**Calculated net spin moment per atom and work function of films that contain cobalt**

For 17 films that contain cobalt, the table gives the net spin moment per atom and work function. These are calculated values, obtained with PBE in SIESTA 5.4.2. The atomic positions and cell shapes come from an earlier relaxation with PBEsol.

```
crystal         crystal structure    film  net moment per atom (μB)  work function (eV)
TiCo2Sn(110)              Heusler   6.4 Å                      0.04                4.03
Co2Pd4Si3(010)               Amm2  20.6 Å                      0.12                4.61
LaCo2P2(101)               I4/mmm   3.5 Å                      0.18                4.16
CoCu3(001)                   C2/c   3.5 Å                      0.47                4.52
Co2NiCu(100)               I4/mmm   6.9 Å                      1.04                4.44
CoPd(10-10)                  R-3m   4.6 Å                      1.15                4.52
Co2NiPd(110)                 Pmmm   4.2 Å                      1.19                4.94
AlFeCo2(110)              Heusler   6.0 Å                      1.23                4.56
CoRh(11-20)                  R-3m   5.2 Å                      1.43                4.17
Co3Pd(110)                   Pmmm   6.2 Å                      1.44                4.87
FeCo2Ni2(100)                C2/m  14.2 Å                      1.47                4.21
AlFe2Co(110)               P4/mmm   3.8 Å                      1.63                4.33
MnCoNiPt(110)                Pmm2   4.3 Å                      1.68                4.79
Mn2CoO3(001)                 Immm  17.8 Å                      1.95                3.38
FeCo2(0001)                 P-3m1  12.1 Å                      1.95                4.85
Mn2CoNi(110)               P4/mmm   4.0 Å                      2.16                4.38
FeCo(001)                    P2/c   8.0 Å                      2.24                3.95
```

The work function and the net spin moment per atom do not appear to be related in any clear way here.